## Crystals that contain arsenic: net spin moment per atom, degree of spin polarisation near the Fermi level and density of states near the Fermi level

Calculations with LDA, performed in FLEUR, yield the net spin moment per atom, degree of spin polarisation near the Fermi level and density of states near the Fermi level of the 7 crystals that contain arsenic listed below. The geometries on which these values rest were obtained by relaxation with PBEsol. The mean atomic mass is determined by the formula alone and requires no calculation.

| crystal | net moment per atom (μB) | mean atomic mass (u) | degree of spin polarisation (%) | DOS within 0.2 eV of the Fermi level (states/eV per atom) |
|---|---|---|---|---|
| LiLaVAs2 (Pmmm) | 0.4 | 69.3 | 19.1 | 0.68 |
| SrCo2As2 (I4/mmm) | 0.1 | 71.1 | 18.6 | 0.87 |
| Ti3Mn3InAs (Amm2) | 0.5 | 62.3 | 18.4 | 1.00 |
| MnRuAs (P-62m) | 1.3 | 77.0 | 14.7 | 0.71 |
| Ce2AsICl2 (P4mm) | 0.3 | 92.2 | 96.6 | 3.69 |
| EuRh2As2 (I4/mmm) | 1.4 | 101.5 | 19.9 | 0.90 |
| PrAs (rock salt) | 1.0 | 107.9 | 98.1 | 6.28 |

Crystals with a higher mean atomic mass tend to have a higher degree of spin polarisation near the Fermi level as well. Of MnRuAs and LiLaVAs2, it is MnRuAs that has the higher mean atomic mass (77.0 u, against 69.3 u for LiLaVAs2). Its degree of spin polarisation near the Fermi level, however, is lower: 14.7 % against 19.1 %.